On the change in volume per atom and distance to the site's neighbours of point defects in crystals that contain gold

The following table gives calculated values of the change in volume per atom and distance to the site's neighbours for 11 point defects in crystals that contain gold. All calculations were carried out with PET-OMat-S in UPET.

```
crystal    crystal structure                                            defect  change in volume (%)  mean distance to neighbours (Å)
Cu3Au             Cu3Au type                        In-doped, cell of 32 atoms                  0.79                            2.694
BeAu                   P2_13                                          12.5% In                  3.35                            2.781
Ca2AuN                  Cmcm                                          12.5% Bi                  1.88                            3.362
Au2Pb            cubic Laves                                            25% Bi                 -0.06                            3.393
Hf2Au                 I4/mmm                                            10% Nb                 -1.07                            3.078
AuPd                    R-3m  12.5% Pt, +1% biaxial strain in the (0001) plane                 -0.56                            2.836
AuSn               NiAs type                        Zr-doped, cell of 32 atoms                  0.09                            2.852
LiAuO                 I4/mmm                                          12.5% Pb                  8.10                            2.566
LiAu3             Cu3Au type                                            25% Pd                  0.88                            2.894
Zn3Ni3Au2              P-4m2                                            25% Li                 -2.12                            2.666
Cu3AuSn4                C2/m                        Cd-doped, cell of 32 atoms                  0.79                            2.903
```

In this table, knowing the change in volume per atom of a crystal said little about its distance to the site's neighbours. Among the crystals of the table, Au2Pb with 25% Bi had the largest distance to the site's neighbours, at 3.393 Å, and LiAuO with 12.5% Pb the smallest, at 2.566 Å.